Computed density of states near the Fermi level, mean nearest-neighbour distance and work function of selected films that contain tantalum

I calculated the density of states near the Fermi level, mean nearest-neighbour distance and work function for 18 films that contain tantalum with LDA, using SIESTA, and list the results below.

```
crystal,crystal structure,film,DOS within 0.2 eV of the Fermi level (states/eV per atom),mean nearest-neighbour distance (Å),work function (eV)
Ta2Nb3B5(001),–,"8 Å, Ta at the surface",0.25,2.061,3.7
Ta2NbCN2(10-10),–,"9 Å, C at the surface",0.40,2.042,4.7
Ta2NbPN2(10-10),–,"9 Å, P at the surface",0.50,2.148,4.9
TiTaNi2Si4(100),–,"8 Å, Ta at the surface",0.50,2.374,4.5
Ta2NbN3(10-10),–,"9 Å, N at the surface",0.51,2.027,4.6
Ta3B2(100),–,"9 Å, Ta at the surface",0.53,2.160,4.1
Ta2VCN2(010),Amm2,13.4 Å,0.57,1.959,4.1
Ta7Nb2B6(100),–,"9 Å, Nb at the surface",0.57,2.160,3.8
Ta7Mo2B6(100),–,"9 Å, Mo at the surface",0.59,2.150,4.4
Ta7V2B6(100),–,"9 Å, V at the surface",0.65,2.134,4.2
TaWMo2(010),–,"9 Å, W at the surface",0.73,2.660,4.5
Ta2Cr3Mo5(010),–,"11 Å, Ta at the surface",0.85,2.568,4.8
Ta2Nb3Mo4(10-10),–,"12 Å, Ta at the surface",0.88,2.650,3.6
TaMo(010),–,"9 Å, Ta at the surface",0.89,2.699,4.4
TaNbMo2(010),–,"9 Å, Nb at the surface",0.89,2.700,4.3
Hf3TaPd3Si2(001),–,"11 Å, Ta at the surface",0.93,2.546,3.5
TaW2(001),Fmmm,6.7 Å,0.93,2.718,4.8
TiTaMo2(010),–,"9 Å, Ti at the surface",1.20,2.653,4.1
```

At the top end of density of states near the Fermi level is TiTaMo2(010) with 1.20 states/eV per atom. At the bottom end is Ta2Nb3B5(001) with 0.25 states/eV per atom. Where the mean nearest-neighbour distance is larger, the density of states near the Fermi level tends to be higher too. The tendency does not hold for TiTaNi2Si4(100) and Ta7V2B6(100). Although TiTaNi2Si4(100) has the larger mean nearest-neighbour distance, 2.374 Å compared with 2.134 Å, its density of states near the Fermi level of 0.50 states/eV per atom is lower than the 0.65 states/eV per atom of Ta7V2B6(100). The 7 crystals that contain molybdenum have a mean density of states near the Fermi level of 0.86 states/eV per atom, against 0.58 states/eV per atom for the others.